# Results for crystals of two elements: net spin moment per atom, degree of spin polarisation near the Fermi level and formation energy

For 8 crystals of two elements, the net spin moment per atom, degree of spin polarisation near the Fermi level and formation energy were calculated with LDA using GPAW 26.7.0, and the results are gathered in the following table.

```json
[
  {"crystal": "Co3Cu2", "structure": "Immm", "net moment per atom (μB)": 0.9, "degree of spin polarisation (%)": 66.2, "formation energy (eV/atom)": 0.1501},
  {"crystal": "Ni3Au", "structure": "Cu3Au type", "net moment per atom (μB)": 0.4, "degree of spin polarisation (%)": 74.9, "formation energy (eV/atom)": 0.1110},
  {"crystal": "Co4Cu", "structure": "Immm", "net moment per atom (μB)": 1.2, "degree of spin polarisation (%)": 63.5, "formation energy (eV/atom)": 0.0836},
  {"crystal": "CoRh", "structure": "Pmmn", "net moment per atom (μB)": 0.9, "degree of spin polarisation (%)": 8.8, "formation energy (eV/atom)": 0.0804},
  {"crystal": "Co3Rh", "structure": "P2_1/m", "net moment per atom (μB)": 1.2, "degree of spin polarisation (%)": 1.5, "formation energy (eV/atom)": 0.0555},
  {"crystal": "Fe3Co", "structure": "R-3m", "net moment per atom (μB)": 2.1, "degree of spin polarisation (%)": 0.5, "formation energy (eV/atom)": 0.0258},
  {"crystal": "MnSe", "structure": "rock salt", "net moment per atom (μB)": 1.9, "degree of spin polarisation (%)": 35.1, "formation energy (eV/atom)": -0.0250},
  {"crystal": "CeTe", "structure": "CsCl type", "net moment per atom (μB)": 0.6, "degree of spin polarisation (%)": 76.8, "formation energy (eV/atom)": -1.1894}
]
```

Looking across the table, the degree of spin polarisation near the Fermi level is mostly lower where the net spin moment per atom is larger, even if this does not hold for every pair of crystals. The comparison between Co4Cu and CoRh does not fit this picture. The net spin moment per atom of Co4Cu is 1.2 μB, larger than the 0.9 μB of CoRh, but the degree of spin polarisation near the Fermi level of Co4Cu is higher, at 63.5 % compared with 8.8 %.